The table lists the longitudinal speed of sound, Poisson's ratio, Young's modulus and transverse speed of sound of 9 crystals that contain oxygen. We calculate all values with MACE-MPA-0 in MACE.

| crystal | longitudinal speed of sound (km/s) | Poisson's ratio | Young's modulus (GPa) | transverse speed of sound (km/s) |
|---|---|---|---|---|
| SrSc2NbO6 (Pmc2_1) | 6.8 | 0.3259 | 157.6 | 3.460 |
| In4Si3O12 (I-43d) | 4.9 | 0.2995 | 87.5 | 2.610 |
| LaScFeBiO6 (R3) | 5.2 | 0.2944 | 136.5 | 2.790 |
| ZrHf3O8 (P2/m) | 6.4 | 0.2937 | 254.0 | 3.480 |
| La5YTa2O14 (C2/m) | 5.6 | 0.2777 | 168.7 | 3.092 |
| TiPbSO2 (P4/mmm) | 5.3 | 0.2696 | 152.6 | 2.979 |
| Ba2TiTaO6 (P4/mmm) | 6.0 | 0.2514 | 216.8 | 3.468 |
| Na2BeSiO4 (Pc) | 7.6 | 0.2489 | 134.1 | 4.422 |
| Sr2HfGeO6 (Fm-3m) | 6.6 | 0.2482 | 249.7 | 3.813 |

A higher longitudinal speed of sound mostly goes with a higher transverse speed of sound in this set. SrSc2NbO6 and ZrHf3O8 illustrate a departure: the longitudinal speed of sound is 6.8 km/s for SrSc2NbO6 and 6.4 km/s for ZrHf3O8, but the transverse speed of sound of SrSc2NbO6 (3.460 km/s) is lower than that of ZrHf3O8 (3.480 km/s). Of all entries, Na2BeSiO4 shows the highest transverse speed of sound, at 4.422 km/s, while In4Si3O12 shows the lowest transverse speed of sound, at 2.610 km/s.